### Survey of cohesive energies across crystals of space group I4/mmm

The table below gives the cohesive energies of 7 crystals of space group I4/mmm, calculated with AFQMC in the unnamed code with VASP 6.6.1. The crystal structures were relaxed beforehand with r2SCAN, a different method from the one used for the values here. The column for mean atomic mass follows from each formula alone and is independent of the calculations.

| crystal | cohesive energy (eV/atom) | mean atomic mass (u) |
|---|---|---|
| Sr2SiO4 | 5.8 | 38.19 |
| Ca2SiO4 | 5.9 | 24.61 |
| Ba2SiO4 | 5.7 | 52.39 |
| Li3Sb | 2.7 | 35.65 |
| BaO2 | 4.6 | 56.44 |
| SrO2 | 4.5 | 39.87 |
| Cd2SiO4 | 4.4 | 45.27 |

Within this set, knowing the mean atomic mass of a crystal says little about its cohesive energy. If the table is divided according to whether the crystals contain silicon, the 4 that do have a mean cohesive energy of 5.5 eV/atom and the rest 3.9 eV/atom. The highest cohesive energy in the table belongs to Ca2SiO4 (5.9 eV/atom). The lowest cohesive energy belongs to Li3Sb (2.7 eV/atom).